# Crystals that contain zirconium: calculated longitudinal speed of sound, density and elastic constant C13

The table lists the longitudinal speed of sound, density and elastic constant C13 of 7 crystals that contain zirconium, calculated with SevenNet-l3i5 in SevenNet 0.13.0.

| crystal | longitudinal speed of sound (km/s) | density (g/cm³) | C13 (GPa) |
|---|---|---|---|
| SrZrI2 (P-3m1) | 3.500 | 5.990 | 27.4 |
| Zr10AlIn6Sn (P-31m) | 4.284 | 7.218 | 67.3 |
| Zr3Al3PdIr2 (P-62m) | 4.618 | 8.845 | 146.2 |
| ZrNb2Co7Mo3 (R3m) | 5.827 | 9.306 | 176.3 |
| ZrVC (R3m) | 5.920 | 6.112 | 96.6 |
| Zr2Ta3NbN6 (P-6m2) | 6.609 | 11.144 | 195.2 |
| ZrTiSn2O6 (P4/mmm) | 6.684 | 5.794 | 95.7 |

Where the density is higher, the elastic constant C13 is usually higher too. The tendency does not hold for SrZrI2 and ZrTiSn2O6. With 5.990 g/cm³ against 5.794 g/cm³, SrZrI2 leads in density, while its elastic constant C13 of 27.4 GPa is lower than the 95.7 GPa of ZrTiSn2O6. The highest density in the table belongs to Zr2Ta3NbN6 (11.144 g/cm³), the lowest to ZrTiSn2O6 (5.794 g/cm³).